A table of degree of spin polarisation near the Fermi level, Fermi velocity, formation energy and net spin moment per atom for crystals of three elements

Each row is one of 8 crystals of three elements, and the columns give its degree of spin polarisation near the Fermi level, Fermi velocity, formation energy and net spin moment per atom as calculated with LDA using Quantum ESPRESSO.

| crystal | degree of spin polarisation (%) | mean Fermi velocity (×10⁵ m/s) | formation energy (eV/atom) | net moment per atom (μB) |
|---|---|---|---|---|
| MnZnTe2 (R3m) | 42 | 2.229 | 0.0140 | 1.197 |
| FeNi2Pt (Pmmm) | 51 | 2.654 | −0.0694 | 1.062 |
| MnNiAg2 (P4/mmm) | 39 | 3.757 | 0.3952 | 1.042 |
| MnNi2Sb (Heusler) | 7 | 4.721 | −0.0220 | 0.935 |
| CdNiO2 (P3m1) | 70 | 1.779 | −0.8214 | 0.482 |
| NiMoSi (half-Heusler) | 9 | 2.044 | −0.0037 | 0.351 |
| VNiSi (half-Heusler) | 68 | 1.522 | −0.3625 | 0.260 |
| CdNiPd2 (Pmm2) | 36 | 2.727 | −0.0672 | 0.087 |

The highest degree of spin polarisation near the Fermi level in the table belongs to CdNiO2 (70 %), the lowest to MnNi2Sb (7 %). Where the degree of spin polarisation near the Fermi level is higher, the Fermi velocity is usually lower. Not every pair follows this. For FeNi2Pt and NiMoSi the degree of spin polarisation near the Fermi level is 51 % and 9 %, and the Fermi velocity is 2.654 ×10⁵ m/s and 2.044 ×10⁵ m/s, so FeNi2Pt has the higher degree of spin polarisation near the Fermi level but the higher Fermi velocity.